### Table of bulk modulus, Young's modulus, formation energy and Poisson's ratio for crystals that contain lead

This table covers 6 crystals that contain lead. Their bulk modulus, Young's modulus, formation energy and Poisson's ratio were obtained from calculations with r2SCAN in VASP 6.6.1.

| crystal | bulk modulus (GPa) | Young's modulus (GPa) | formation energy (eV/atom) | Poisson's ratio |
|---|---|---|---|---|
| PbTiO3 (P4mm) | 70 | 105.13 | −2.58 | 0.251 |
| ThPb2 (P4/nmm) | 65 | 44.03 | −0.30 | 0.387 |
| SnPb3S4 (Cmmm) | 58 | 82.37 | −0.60 | 0.263 |
| MgSnPbSe3 (P3m1) | 57 | 75.02 | −0.80 | 0.279 |
| CdPbAs2 (I-42d) | 49 | 54.93 | −0.07 | 0.313 |
| BaSrPb4 (P2_1/m) | 33 | 42.93 | −0.59 | 0.284 |

A higher Poisson's ratio tends to go with a higher formation energy, although not in every case. One departure from the trend concerns ThPb2 and CdPbAs2. The Poisson's ratio is 0.387 for ThPb2 and 0.313 for CdPbAs2, while the formation energy is −0.30 eV/atom and −0.07 eV/atom respectively, so the formation energy of ThPb2 is lower.